Minimum direct gap, mean nearest-neighbour distance, formation energy and density for crystals of space group C2/c

This table holds 7 crystals of space group C2/c. Its columns give the minimum direct gap, mean nearest-neighbour distance, formation energy and density. All values came from PBE calculations in GPAW 26.7.0.

| crystal | minimum direct gap (eV) | mean nearest-neighbour distance (Å) | formation energy (eV/atom) | density (g/cm³) |
|---|---|---|---|---|
| BaS2 | 1.581 | 2.48 | −1.4431 | 3.70 |
| V2O5 | 1.469 | 1.70 | −2.1517 | 4.04 |
| CaMn2O4 | 1.204 | 1.97 | −2.0442 | 4.31 |
| NaSi | 1.175 | 2.67 | −0.0188 | 1.75 |
| NaLiSi2 | 0.900 | 2.51 | 0.2430 | 1.37 |
| YTaS4 | 0.668 | 2.45 | −1.3587 | 5.05 |
| Si2Ge | 0.470 | 2.38 | 0.0279 | 3.31 |

We saw a tendency in the table. Where the formation energy was higher, the minimum direct gap was mostly smaller. An exception appeared with BaS2. Its formation energy of −1.4431 eV/atom exceeded the −2.1517 eV/atom of V2O5. Its minimum direct gap of 1.581 eV was nonetheless larger than that of V2O5, which was 1.469 eV.